## Computed elastic constant C13 and shear modulus of crystals of space group I4/mmm that contain tin

The following 9 crystals of space group I4/mmm that contain tin were calculated with PBEsol in the unnamed plane-wave code. The table gives their elastic constant C13 and shear modulus.

```
crystal   C13 (GPa)  shear modulus (GPa)
LaScSn         37.1                 21.4
Cu2Sn          98.9                 25.2
NiAuSn        109.6                 28.9
ThRu2Sn2      105.5                 29.1
SnPb4Se5       11.3                 30.2
CoAuSn        100.7                 31.1
NiAgSn         95.5                 39.5
Nb4Sn3        106.0                 75.6
MoSn2          86.2                 97.0
```

In this set, the shear modulus does not follow the elastic constant C13 in any clear way. The elastic constant C13 is almost equal for ThRu2Sn2 and Nb4Sn3, at 105.5 GPa and 106.0 GPa. Their shear modulus differs clearly, with 29.1 GPa against 75.6 GPa. Of the crystals in the table, MoSn2 has the highest shear modulus, at 97.0 GPa, and LaScSn has the lowest shear modulus, at 21.4 GPa.